**Densities of states near the Fermi level of crystals of three elements**

We ran PBE in SIESTA on 9 crystals of three elements. What came out is the densities of states near the Fermi level you see in the table. Before these runs, the structures had already been relaxed, using PBEsol. The mean atomic mass is just the formula, worked out. No calculation needed.

| crystal | DOS within 0.2 eV of the Fermi level (states/eV per atom) | mean atomic mass (u) |
|---|---|---|
| Ti3GaO6 (R3) | 0.59 | 30.93 |
| NbVS4 (Cmmm) | 0.65 | 45.35 |
| LaTiO3 (cubic perovskite) | 0.40 | 46.95 |
| VSeO (Cmmm) | 0.42 | 48.64 |
| YCoS3 (cubic perovskite) | 1.08 | 48.80 |
| Hf2Ti3N5 (I4/mmm) | 0.38 | 57.06 |
| Zr3HfN4 (P4/mmm) | 0.30 | 63.52 |
| Ta2NbSi6 (C222) | 0.37 | 69.26 |
| ZnAg2Pt (P4/mmm) | 0.32 | 119.05 |

Now compare the mean atomic mass with the density of states near the Fermi level. A higher mean atomic mass mostly comes with a lower density of states near the Fermi level. Here's an exception. The mean atomic mass of YCoS3, 48.80 u, is higher than the 30.93 u of Ti3GaO6. Even so, the density of states near the Fermi level of YCoS3 is higher: 1.08 states/eV per atom, where Ti3GaO6 has 0.59 states/eV per atom. VSeO and YCoS3 have nearly equal mean atomic masses, 48.64 u and 48.80 u. Their densities of states near the Fermi level differ clearly, 0.42 states/eV per atom and 1.08 states/eV per atom. Which crystal has the highest density of states near the Fermi level? That's YCoS3, at 1.08 states/eV per atom. The lowest belongs to Zr3HfN4, at 0.30 states/eV per atom.